This table covers 12 crystals that contain oxygen. For each, the band gap and volume per atom were computed with PBEsol. GPAW was used.

| crystal | band gap (eV) | volume per atom (Å³) |
|---|---|---|
| HfTi2VO8 (Pmmm) | 0.00 | 10.821 |
| Ba2NbSnO6 (P4/mmm) | 0.00 | 14.073 |
| MgRuO3 (R-3) | 0.00 | 10.251 |
| CaCo2O6 (P-31m) | 0.00 | 11.199 |
| SrNi2O3 (Cmmm) | 0.00 | 12.691 |
| W3MoO12 (P4mm) | 0.31 | 13.904 |
| MgSc2GeO6 (P4/mmm) | 0.91 | 10.252 |
| Sr2Mg3As2O2 (I4/mmm) | 1.21 | 18.485 |
| TiGe3O8 (Cmmm) | 1.53 | 9.736 |
| Ce2HfO6 (P-3m1) | 1.72 | 12.323 |
| Al2CO (P-6m2) | 1.75 | 10.573 |
| ZrHfO4 (P4/mmm) | 3.33 | 10.734 |

HfTi2VO8 and ZrHfO4 have nearly the same volume per atom: 10.821 Å³ and 10.734 Å³. Their band gap differs clearly, 0.00 eV against 3.33 eV. For these crystals, the band gap cannot be told from the volume per atom. No clear relation is found. Of these crystals, 3 contain hafnium. Their mean band gap is 1.68 eV. For the others, it is 0.63 eV.